### Crystals of space group P3m1: maximum atomic spin moments

Here are 13 crystals of space group P3m1 with their maximum atomic spin moments. The values were calculated with HSE06, using the unnamed code. The crystal structures themselves had been relaxed beforehand with a different method, PBEsol. The mean atomic mass column did not need any calculation, since it comes straight from the chemical formula.

| crystal | mean atomic mass (u) | max. spin moment of an atom (μB) |
|---|---|---|
| Mg3MnZn2O6 | 30 | 4.0 |
| LaFe3O6 | 40 | 4.1 |
| VAlAsN | 42 | 1.7 |
| Sr3ZrTiRuO9 | 43 | 1.2 |
| CrMoCN | 43 | 1.5 |
| Sr3ZrRuSnO9 | 48 | 1.1 |
| FeCo3Si2 | 48 | 2.4 |
| FeCu2Se2S | 62 | 3.1 |
| PrSmO3 | 68 | 4.9 |
| Cr5P4I4 | 69 | 3.0 |
| Mn2CdHgS4 | 69 | 4.3 |
| Ta2NbCrN4 | 70 | 2.5 |
| VW3N4 | 82 | 1.1 |

PrSmO3 and Cr5P4I4 have nearly the same mean atomic mass (68 u and 69 u), but their maximum atomic spin moment differs clearly: 4.9 μB against 3.0 μB. The maximum atomic spin moment does not follow the mean atomic mass in any obvious way in this set. The 4 crystals that contain nitrogen have a mean maximum atomic spin moment of 1.7 μB, the others one of 3.1 μB.